# Crystals that contain nickel, calculated formation energy, net spin moment per atom, band gap on the k-point mesh and volume per atom

The table below lists the formation energy, net spin moment per atom, band gap on the k-point mesh and volume per atom of 7 crystals that contain nickel, calculated with PBE+U in VASP. A gap below 0.1 eV counts as zero.

\begin{tabular}{lrrrr}
\hline
crystal & formation energy (eV/atom) & net moment per atom (μB) & gap on the k-point mesh (eV) & volume per atom (Å³) \\
\hline
Sr2GaNiO5 (Ima2) & -2.36 & 0.111 & 0.0 & 13.78 \\
La2EuZnNi3 (Cmcm) & -0.28 & 1.043 & 0.0 & 21.37 \\
NaV2NiO7 (P2/c) & -1.99 & 0.091 & 0.2 & 12.00 \\
CoNiCu2O4 (C2/c) & -1.03 & 0.000 & 0.3 & 10.05 \\
Cs3Mn2NiO6 (P1) & -1.68 & 0.250 & 1.1 & 19.58 \\
KTlNiF6 (Imma) & -2.42 & 0.000 & 2.3 & 18.09 \\
Ca2NiF6 (Cmce) & -3.56 & 0.222 & 4.4 & 13.21 \\
\hline
\end{tabular}

The 4 crystals that contain oxygen had a mean net spin moment per atom of 0.113 μB, the others one of 0.422 μB. Crystals with a larger net spin moment per atom mostly had a larger volume per atom as well, though not in every case. An exception to this was found in Ca2NiF6 compared with KTlNiF6: 0.222 μB against 0.000 μB for the net spin moment per atom, which is larger for Ca2NiF6, but 13.21 Å³ against 18.09 Å³ for the volume per atom, which is smaller for Ca2NiF6.